**The mean nearest-neighbour distance and band gap of sheets that contain phosphorus**

Calculations with PBEsol+D3 in SIESTA yield the mean nearest-neighbour distance and band gap of the 9 sheets that contain phosphorus in the table.

<table>
<tr><th>crystal</th><th>form</th><th>mean nearest-neighbour distance (Å)</th><th>band gap (eV)</th></tr>
<tr><td>SrPbPI</td><td>single layer</td><td>2.97</td><td>1.23</td></tr>
<tr><td>Cd2PCl</td><td>2 layers</td><td>2.52</td><td>0.00</td></tr>
<tr><td>GeP</td><td>single layer</td><td>2.36</td><td>1.66</td></tr>
<tr><td>SiP</td><td>single layer</td><td>2.28</td><td>1.81</td></tr>
<tr><td>AgBiPCl</td><td>3 layers</td><td>2.67</td><td>0.00</td></tr>
<tr><td>SrPbPBr</td><td>single layer</td><td>2.89</td><td>1.51</td></tr>
<tr><td>SiGe5P6</td><td>single layer</td><td>2.34</td><td>1.59</td></tr>
<tr><td>Si2GeP3</td><td>single layer</td><td>2.29</td><td>1.73</td></tr>
<tr><td>Si5GeP6</td><td>single layer</td><td>2.28</td><td>1.76</td></tr>
</table>

A larger band gap mostly goes with a smaller mean nearest-neighbour distance. The tendency does not hold for SrPbPBr and Cd2PCl: the band gap of SrPbPBr is larger (1.51 eV against 0.00 eV), but its mean nearest-neighbour distance, 2.89 Å, is larger than that of Cd2PCl, 2.52 Å.